# Change in volume per atom, density of states near the Fermi level and distance to the site's neighbours of point defects in crystals that contain arsenic

The change in volume per atom, density of states near the Fermi level and distance to the site's neighbours of 6 point defects in crystals that contain arsenic were calculated with PBE in GPAW 26.7.0 and are tabulated below.

```
crystal     crystal structure                                         defect  change in volume (%)  DOS within 0.4 eV of the Fermi level (states/eV per atom)  mean distance to neighbours (Å)
Zr2AlAsTe2              P-4m2                     Ga-doped, cell of 24 atoms                  -0.1                                                      0.218                           2.7992
AlInSbAs                  R3m                                         25% Se                   1.0                                                      0.419                           2.8463
CsCu4As3               P4/mmm                     Si-doped, cell of 32 atoms                  -0.7                                                      0.481                           2.4233
Ta2AsP                   Imm2  20% Si, −1% biaxial strain in the (001) plane                   0.2                                                      0.261                           2.5734
Ti2GaAs3                P-6m2                     Si-doped, cell of 24 atoms                   1.8                                                      0.490                           2.9418
PtAs                NiAs type                                         25% Ge                  -1.0                                                      0.464                           2.6266
```

Si-doped Ti2GaAs3 has the largest change in volume per atom in the table, at 1.8 %, and PtAs with 25% Ge the smallest, at -1.0 %. In most cases the change in volume per atom is larger where the distance to the site's neighbours is larger. Although the distance to the site's neighbours of Ga-doped Zr2AlAsTe2 is larger than that of Ta2AsP with 20% Si (2.7992 Å against 2.5734 Å), its change in volume per atom is smaller (-0.1 % against 0.2 %).